### Crystals of four elements compared by band gap and formation energy

Calculations with PBE in Quantum ESPRESSO 7.5 give the band gap and formation energy of the 10 crystals of four elements collected in the table.

| crystal | structure | band gap (eV) | formation energy (eV/atom) |
|---|---|---|---|
| PtRuSiGe | P2_1 | 0.000 | -0.390 |
| ZrHf2MoSi4 | Pmmm | 0.000 | -0.350 |
| NaLaSn2O6 | Fm-3m | 1.312 | -1.968 |
| YSc2InN4 | R3m | 0.785 | -1.274 |
| Co3NiSi3Ge | R3 | 0.000 | -0.428 |
| FeNi9PdPt | P4mm | 0.000 | -0.050 |
| Sr2AgAuP2 | P-6m2 | 0.000 | -0.854 |
| Y4AlGa3N8 | P-4 | 1.948 | -0.967 |
| Ta3Nb2VN6 | P3 | 0.000 | -1.158 |
| Ca3HfAs2C | P-6m2 | 0.000 | -0.497 |

- Crystals with a higher formation energy mostly have a smaller band gap.
- An exception is Y4AlGa3N8: its formation energy is higher than that of YSc2InN4 (-0.967 eV/atom against -1.274 eV/atom), yet its band gap is larger (1.948 eV against 0.785 eV).
- Of all the crystals listed, FeNi9PdPt has the highest formation energy (-0.050 eV/atom) and NaLaSn2O6 the lowest (-1.968 eV/atom).
- The 3 crystals that contain silicon have a mean formation energy of -0.389 eV/atom, the others one of -0.967 eV/atom.